Here we collect calculated minimum direct gap, mean nearest-neighbour distance, electron affinity and ionisation energy for 10 films that contain phosphorus. The calculations used PBEsol and were run in GPAW 26.7.0.

\begin{tabular}{lrrrrrr}
\hline
crystal & crystal structure & film & minimum direct gap (eV) & mean nearest-neighbour distance (Å) & electron affinity (eV) & ionisation energy (eV) \\
\hline
In3SbP2(010) & Imm2 & 12.9 Å & 0.5 & 2.5795 & 4.135 & 4.62 \\
Al5As3P2(010) & Cm & 5.9 Å & 0.5 & 2.3807 & 5.194 & 5.46 \\
K4ZnAsP(11-20) & R3m & 5.6 Å & 0.6 & 2.7418 & 1.510 & 2.11 \\
AlB3As2P2(010) & Cm & 6.8 Å & 0.7 & 2.0258 & 4.859 & 5.19 \\
B3AsP2(11-20) & P3m1 & 9.8 Å & 0.7 & 1.9441 & 5.053 & 5.40 \\
In6AsP5(010) & Cm & 12.5 Å & 0.9 & 2.5320 & 4.169 & 5.12 \\
AlGa2As2P(11-20) & P3m1 & 8.0 Å & 1.4 & 2.3980 & 4.205 & 5.25 \\
AlIn2P3(010) & Imm2 & 12.2 Å & 1.5 & 2.4234 & 4.092 & 5.30 \\
ZnSiP2(11-20) & R3m & 3.8 Å & 1.5 & 2.1989 & 4.353 & 5.87 \\
ZnP2(001) & P4\_32\_12 & 9.2 Å & 1.6 & 2.2234 & 3.709 & 5.06 \\
\hline
\end{tabular}

Looking at the ionisation energy column, the largest value is 5.87 eV for ZnSiP2(11-20) and the smallest is 2.11 eV for K4ZnAsP(11-20). Crystals with a higher ionisation energy mostly have a larger electron affinity as well, though this is a tendency and not a strict rule. AlIn2P3(010) and AlB3As2P2(010) go against this trend. AlIn2P3(010) has the higher ionisation energy of the two (5.30 eV against 5.19 eV), yet its electron affinity (4.092 eV) is smaller than that of AlB3As2P2(010) (4.859 eV).